What this table holds is the in-plane Young's modulus and mean nearest-neighbour distance of 9 single layers. None of it is measured: every value comes from PBEsol calculations run in VASP 6.6.1.

| crystal | in-plane Young's modulus (N/m) | mean nearest-neighbour distance (Å) |
|---|---|---|
| PbBr2 | 14.13 | 3.0266 |
| ZnSnBr6 | 19.57 | 2.6042 |
| MnI2 | 30.03 | 2.8603 |
| InBiPI | 45.53 | 2.8605 |
| MgIn2Se4 | 67.90 | 2.5730 |
| NbSeS | 90.38 | 2.5003 |
| CaAl2S4 | 96.53 | 2.2924 |
| MgAl2S4 | 109.25 | 2.2629 |
| BeAl2S4 | 123.91 | 2.2344 |

If you sort by mean nearest-neighbour distance, the in-plane Young's moduli tend to drop as you go, so a larger mean nearest-neighbour distance mostly goes with a lower in-plane Young's modulus. Compare InBiPI with ZnSnBr6. The mean nearest-neighbour distance is larger for InBiPI (2.8605 Å against 2.6042 Å), but the in-plane Young's modulus of InBiPI is higher (45.53 N/m against 19.57 N/m). Of the crystals here, 4 contain sulfur. Their mean in-plane Young's modulus is 105.02 N/m, against 35.43 N/m for the others.